**Calculated Young's modulus and maximum zone-centre phonon frequency without LO shift of crystals that contain nitrogen**

The table lists the Young's modulus and maximum zone-centre phonon frequency without LO shift of 8 crystals that contain nitrogen, calculated with PET-OMAD-S in UPET. Unlike the other columns, the mean atomic mass needs no calculation and follows from the formula.

| crystal | structure | mean atomic mass (u) | Young's modulus (GPa) | max. phonon at Γ, no LO shift (cm⁻¹) |
|---|---|---|---|---|
| V2WN3 | P-62c | 55 | 554 | 695 |
| Ti3VC2N2 | R3m | 31 | 407 | 700 |
| ScTiCN | R3m | 30 | 394 | 701 |
| HfV5CN5 | P3m1 | 43 | 390 | 699 |
| Si3N4 | I-43d | 20 | 357 | 911 |
| YSc2Al2N5 | R3m | 30 | 334 | 706 |
| Zr2MoN3 | P-3m1 | 53 | 217 | 559 |
| ScBN2 | Pna2_1 | 21 | 188 | 938 |

Crystals with a higher maximum zone-centre phonon frequency without LO shift mostly have a lower mean atomic mass. An exception appears with V2WN3, whose maximum zone-centre phonon frequency without LO shift of 695 cm⁻¹ exceeds that of Zr2MoN3 (559 cm⁻¹). Its mean atomic mass, 55 u, is nevertheless higher than that of Zr2MoN3, 53 u. With a maximum zone-centre phonon frequency without LO shift of 695 cm⁻¹ for V2WN3 and 701 cm⁻¹ for ScTiCN, the two are close in maximum zone-centre phonon frequency without LO shift, yet their mean atomic masses differ clearly: 55 u against 30 u.